We ran TASK calculations in VASP 6.6.1 for 7 crystals that contain silver and report their minimum direct gaps in the following table. The geometries used here come from an earlier relaxation with HSE06. Unlike the other columns, the mean atomic mass is simply worked out from the formula.

```
crystal      structure  mean atomic mass (u)  minimum direct gap (eV)
In2Ag2TeSe3         C2                   101                      1.0
Ga2Ag2TeSe3         C2                    90                      1.4
CaInAgSe3           Cm                    83                      1.5
MgInAgSe3           Cm                    81                      1.4
Al2Ag2TeSe3         C2                    79                      2.6
ZnAg2SnS4          I-4                    66                      1.7
ScAgO2            R-3m                    46                      4.0
```

Of all entries, ScAgO2 has the largest minimum direct gap (4.0 eV), while In2Ag2TeSe3 has the smallest (1.0 eV). In most cases, the crystal with the larger minimum direct gap has the lower mean atomic mass.

Compare CaInAgSe3 and MgInAgSe3: CaInAgSe3 has a larger minimum direct gap, 1.5 eV against 1.4 eV, and still its mean atomic mass of 83 u is higher than the 81 u of MgInAgSe3. Splitting the table helps here: 3 crystals contain indium, with a mean minimum direct gap of 1.3 eV, while the other crystals average 2.4 eV. For Al2Ag2TeSe3 2.6 eV, Ga2Ag2TeSe3 1.4 eV, In2Ag2TeSe3 1.0 eV, where one element moves down a group, the minimum direct gap falls at every step.